**Calculated density of states near the Fermi level and change in volume per atom for point defects in crystals that contain nickel**

Using Quantum ESPRESSO and PBEsol, I worked out the density of states near the Fermi level and change in volume per atom of 8 point defects in crystals that contain nickel. The results are gathered in the table.

```
crystal   crystal structure                                            defect  DOS within 0.4 eV of the Fermi level (states/eV per atom)  change in volume (%)
NiAs2                  Pnnm                                            25% Al                                                      0.356                 5.828
CoNi3Si4             Pmn2_1                                          16.7% Ag                                                      0.278                 4.590
NiRu                   R-3m  25% Pt, −0.8% biaxial strain in the (0001) plane                                                      1.341                 3.560
Ni3Si            Cu3Au type                        Ag-doped, cell of 32 atoms                                                      0.486                 2.063
NiCu2Ag              P2_1/m                                            25% Li                                                      0.571                 1.101
CoNiCu                 P3m1                                            25% Mn                                                      1.042                 1.067
Ni4Si3Ge               Amm2                                          8.33% Al                                                      0.273                 0.252
ZrNi2           cubic Laves                                            25% Sc                                                      0.907                -0.709
```

Here the density of states near the Fermi level and the change in volume per atom appear to go their own ways. On average, the density of states near the Fermi level is 0.346 states/eV per atom for the 3 crystals that contain silicon and 0.843 states/eV per atom for the rest. If I sort the table by density of states near the Fermi level, NiRu with 25% Pt comes out on top at 1.341 states/eV per atom and Ni4Si3Ge with 8.33% Al at the bottom at 0.273 states/eV per atom.